For 15 crystals that contain barium, the density of states near the Fermi level, volume per atom and density were calculated with PBE. The program used was VASP. The table below shows the results.

```
crystal     structure  DOS within 0.2 eV of the Fermi level (states/eV per atom)  volume per atom (Å³)  density (g/cm³)
Rb2Ba3Sr3         R3m                                                       1.45                 65.08            2.697
BaSrSn           Imm2                                                       1.06                 42.77            4.448
Ba3Sb           Fm-3m                                                       1.51                 42.30            5.239
BaSb2            Cmmm                                                       0.54                 37.38            5.639
BaSrAs         I4/mmm                                                       0.45                 35.82            4.634
Ba3CaP2O       P4/mmm                                                       0.22                 34.39            3.656
BaGa3In4       P4/mmm                                                       0.35                 26.86            6.226
BaSrZn2Ge2      P-6m2                                                       0.36                 26.77            5.180
BaGaNi2Si        I4mm                                                       0.50                 20.31            5.765
BaGa2B2        I4/mmm                                                       0.46                 17.55            5.647
Ba2LiOsO6       Fm-3m                                                       0.48                 13.78            6.841
Ba2NbRuO6      P4/mmm                                                       0.26                 13.72            6.836
Ba2TiMoO6      P4/mmm                                                       0.27                 13.19            6.477
Ba2FeNiO6      P4/mmm                                                       0.71                 12.57            6.408
BaCaFe2O6      P4/mmm                                                       0.23                 11.67            5.478
```

Crystals with a larger volume per atom mostly have a lower density. This is a tendency, not a strict rule. BaGa3In4 and BaCaFe2O6 do not follow this tendency. BaGa3In4 has the larger volume per atom (26.86 Å³ against 11.67 Å³), but its density is higher (6.226 g/cm³ against 5.478 g/cm³). At first it may seem odd that BaGa3In4 has the larger volume per atom but the higher density. Density, however, is the mean atomic mass divided by the volume per atom. The mean atomic mass of BaGa3In4 is 100.7 u, against 38.5 u for BaCaFe2O6, and this difference in mass is large enough to decide the comparison. Ba3Sb and Ba3CaP2O break the tendency too. The volume per atom of Ba3Sb is larger, at 42.30 Å³ compared with 34.39 Å³ for Ba3CaP2O, but its density is higher, at 5.239 g/cm³ compared with 3.656 g/cm³. The mean atomic mass explains the result. For Ba3Sb it is 133.4 u, and for Ba3CaP2O it is 75.7 u. Because density equals mean atomic mass over volume per atom, the heavier atoms make Ba3Sb the denser crystal, although each of its atoms takes up more room. The density is highest for Ba2LiOsO6, at 6.841 g/cm³, and lowest for Rb2Ba3Sr3, at 2.697 g/cm³.

Densities from PBE are usually slightly lower than measured, because the calculated volumes are slightly larger. This type of calculation does not establish that all of these crystals can be made, and some of them have never existed outside calculations.